Calculated values of Fermi velocity and density of states near the Fermi level for 7 crystals of space group P4/mmm follow. Method: WC. Program: GPAW. All structures had been relaxed with r2SCAN prior to the calculations. The column of mean atomic mass comes from the chemical formula alone.

```
crystal   mean atomic mass (u)  mean Fermi velocity (×10⁵ m/s)  DOS within 0.2 eV of the Fermi level (states/eV per atom)
Al2SbAs                   62.7                           6.396                                                       0.52
HgSnTeS                  119.7                           7.506                                                       0.25
AgAu2Sn                  155.1                          10.078                                                       0.28
PtGeTeSe                 118.6                           9.831                                                       0.38
Al2SbP                    51.7                           5.957                                                       0.51
CuGeTeSe                  85.7                           6.080                                                       0.48
ZnNi                      62.0                           7.075                                                       0.30
```

In most cases, the Fermi velocity is higher where the mean atomic mass is higher. One case against the trend: for CuGeTeSe the mean atomic mass is 85.7 u and the Fermi velocity is 6.080 ×10⁵ m/s, for ZnNi the mean atomic mass is 62.0 u and the Fermi velocity is 7.075 ×10⁵ m/s. The higher mean atomic mass here comes with the lower Fermi velocity. The highest Fermi velocity belongs to AgAu2Sn, at 10.078 ×10⁵ m/s. The lowest Fermi velocity belongs to Al2SbP, at 5.957 ×10⁵ m/s. For HgSnTeS and PtGeTeSe the mean atomic mass agrees closely (119.7 u, 118.6 u), while the Fermi velocity differs clearly (7.506 ×10⁵ m/s, 9.831 ×10⁵ m/s).